Listed here are 10 crystals of the CsCl type, each with its heat capacity at 300 K, volume per atom, bulk modulus and density as calculated in VASP at the PBE level.

| crystal | isobaric heat capacity at 300 K (J/(K·mol of atoms)) | volume per atom (Å³) | bulk modulus (GPa) | density (g/cm³) |
|---|---|---|---|---|
| AlIr | 22.94 | 13.72 | 232 | 13.27 |
| GaIr | 24.49 | 14.30 | 218 | 15.21 |
| AlCo | 22.25 | 11.59 | 179 | 6.15 |
| GaCo | 24.36 | 11.97 | 177 | 8.93 |
| AlNi | 23.24 | 12.11 | 159 | 5.87 |
| InRh | 25.18 | 16.97 | 151 | 10.65 |
| InPd | 26.02 | 18.06 | 113 | 10.17 |
| ScAg | 25.38 | 20.33 | 81 | 6.24 |
| YCu | 25.34 | 21.12 | 69 | 5.99 |
| MgAg | 24.96 | 18.53 | 64 | 5.92 |

The volume per atom and the heat capacity at 300 K broadly move together here, with a larger volume per atom typically paired with a higher heat capacity at 300 K. The tendency does not hold for AlIr and GaCo. Although the volume per atom of AlIr is larger (13.72 Å³ against 11.97 Å³), its heat capacity at 300 K is lower than that of GaCo (22.94 J/(K·mol of atoms) against 24.36 J/(K·mol of atoms)). Looking at the heat capacity at 300 K, the values span from 22.25 J/(K·mol of atoms) for AlCo to 26.02 J/(K·mol of atoms) for InPd.